**Crystals that contain iron and their elastic constant C13, transverse speed of sound and density**

Each row is one of 8 crystals that contain iron. The columns give the elastic constant C13, transverse speed of sound and density. These are calculated values (MACE-MPA-0, MACE 0.3.16).

```
crystal        structure  C13 (GPa)  transverse speed of sound (km/s)  density (g/cm³)
Mn2FeC6N6          P-31m         70                              3.88              2.6
Ti2MnAl2FeCu2      P-4m2         99                              3.16              6.1
Mn2Fe3Ni4Pt         P4mm        144                              2.72              9.5
Ti2FePt3            R-3m        120                              2.64             12.9
Al2FeCo4W           R-3m        150                              2.62              9.1
Fe2PdIr           P4/mmm        137                              2.58             12.4
FeCo2Pd2          I4/mmm        147                              2.33              9.7
FeNi2Pt2            R-3m        158                              2.16             14.0
```

Crystals with a higher elastic constant C13 tend to have a lower transverse speed of sound. Take Mn2Fe3Ni4Pt and Ti2FePt3. The elastic constant C13 of Mn2Fe3Ni4Pt is higher (144 GPa vs. 120 GPa), but its transverse speed of sound is higher (2.72 km/s vs. 2.64 km/s). This goes against the trend. The elastic constant C13 is highest for FeNi2Pt2 (158 GPa) and lowest for Mn2FeC6N6 (70 GPa).

Keep in mind that some of these crystals exist only on paper. Calculations like these cannot tell whether all of them can be made.